Calculated values (vdW-DF-C09, SIESTA) of the formation energy and Poisson's ratio for 8 crystals that contain lithium follow.

```json
[
  {"crystal": "Li2SiTe3", "structure": "Imm2", "formation energy (eV/atom)": -0.47, "Poisson's ratio": 0.3462},
  {"crystal": "Li2ZnSnS4", "structure": "I-42m", "formation energy (eV/atom)": -1.02, "Poisson's ratio": 0.3223},
  {"crystal": "LiLa", "structure": "CsCl type", "formation energy (eV/atom)": 0.19, "Poisson's ratio": 0.2804},
  {"crystal": "LiMg2Ag", "structure": "Heusler", "formation energy (eV/atom)": -0.20, "Poisson's ratio": 0.2553},
  {"crystal": "LiMg2Ga", "structure": "Heusler", "formation energy (eV/atom)": -0.19, "Poisson's ratio": 0.2545},
  {"crystal": "Li2VSbO6", "structure": "R-3", "formation energy (eV/atom)": -2.09, "Poisson's ratio": 0.2424},
  {"crystal": "Li2SbPO6", "structure": "R-3", "formation energy (eV/atom)": -1.87, "Poisson's ratio": 0.2409},
  {"crystal": "LiMg2Zn", "structure": "Heusler", "formation energy (eV/atom)": -0.11, "Poisson's ratio": 0.1974}
]
```

No clear link between formation energy and Poisson's ratio appears here. The mean Poisson's ratio is 0.2357 among the 3 crystals that contain magnesium and 0.2864 among the rest. Poisson's ratio ranges from 0.1974 for LiMg2Zn to 0.3462 for Li2SiTe3.